# Calculated Fermi velocities for crystals of four elements

Table lists 13 crystals of four elements with Fermi velocities, calculated with SCAN in GPAW. Geometry from a prior relaxation with r2SCAN. The mean atomic mass needs no calculation and is given from the formula.

```
crystal            mean atomic mass (u)  mean Fermi velocity (×10⁵ m/s)
HgPbSeS (P4/mmm)                  129.7                           6.199
ZrPbPI (R3m)                      114.1                           2.512
CdSnTeSe (P4/mmm)                 109.4                           7.388
ZnPbTeS (P4/mmm)                  108.1                           5.600
TiTaCuRu (P4mm)                    98.4                           2.683
TiTaCoRu (P4mm)                    97.2                           3.523
ZnPbSeS (P4/mmm)                   95.9                           7.234
ZnHgSeS (P4/mmm)                   94.3                           6.530
TiTaAlRu (P4mm)                    89.2                           2.660
SrZrPI (R3m)                       84.2                           1.543
TaMoSiC (R3m)                      79.2                           3.906
MgCuPI (Pmm2)                      61.4                           3.318
TiMoSiC (R3m)                      46.0                           3.526
```

Checked Fermi velocity against mean atomic mass: no clear connection in these data. TiTaCoRu and TiMoSiC: nearly equal Fermi velocity (3.523 ×10⁵ m/s, 3.526 ×10⁵ m/s), clearly different mean atomic mass (97.2 u, 46.0 u). Calculations like these say nothing about whether each crystal can actually be made. Some of them exist only on paper.